**Calculated values: mean nearest-neighbour distance and layer spacing of sheets that contain silver**

The table lists the calculated mean nearest-neighbour distance and layer spacing of 6 sheets that contain silver, obtained with PBE+D3(BJ) in Quantum ESPRESSO 7.5.

| crystal | form | mean nearest-neighbour distance (Å) | layer spacing (Å) |
|---|---|---|---|
| InAgCl4 | 2 layers | 2.560 | 5.792 |
| AlAgCl4 | 3 layers | 2.389 | 5.673 |
| Ag4I2BrCl | 2 layers | 2.741 | 5.818 |
| AgI | 2 layers | 2.890 | 6.357 |
| AgF2 | 2 layers | 2.089 | 3.013 |
| AgNO2 | 5 layers | 1.479 | 3.510 |

Of all entries, AgI has the largest layer spacing and AgF2 the smallest layer spacing, with 6.357 Å and 3.013 Å. Where the mean nearest-neighbour distance is larger, the layer spacing is mostly larger as well. One exception is AgF2, whose mean nearest-neighbour distance (2.089 Å) is larger than that of AgNO2 (1.479 Å) while its layer spacing (3.013 Å) is smaller than that of AgNO2 (3.510 Å). The 3 crystals that contain chlorine have a mean layer spacing of 5.761 Å, the others one of 4.293 Å.